## Work function and net spin moment per atom of films that contain iron from calculation

Using VASP 6.6.1 with PW91, the work function and net spin moment per atom were calculated for 8 films that contain iron, and the table below presents them side by side. Before these calculations, the crystal structures had been relaxed with a different method, namely PBE.

| crystal | crystal structure | film | work function (eV) | net moment per atom (μB) |
|---|---|---|---|---|
| Fe3C(100) | – | 8 Å, Fe at the surface | 4.2 | 1.504 |
| FeCo5Ru(100) | – | 8 Å, Ru at the surface | 4.6 | 1.760 |
| Fe3Co2Pt(010) | Cmmm | 17.5 Å | 4.6 | 2.041 |
| Fe2Ni(001) | I4/mmm | 16.6 Å | 4.7 | 1.935 |
| Fe2Co5(001) | – | 12 Å, Fe at the surface | 4.7 | 1.943 |
| FeB(001) | Pnma | 8.0 Å | 4.8 | 0.840 |
| FeCo(010) | P2_1/m | 16.0 Å | 4.8 | 2.188 |
| FeCl2(100) | rutile | 14.9 Å | 5.9 | 1.333 |

Of all the crystals in the table, FeCo(010) has the largest net spin moment per atom, at 2.188 μB, whereas FeB(001) has the smallest net spin moment per atom, at 0.840 μB. Knowing the net spin moment per atom of a crystal in this table tells us little about its work function, since the two are not related in any evident way.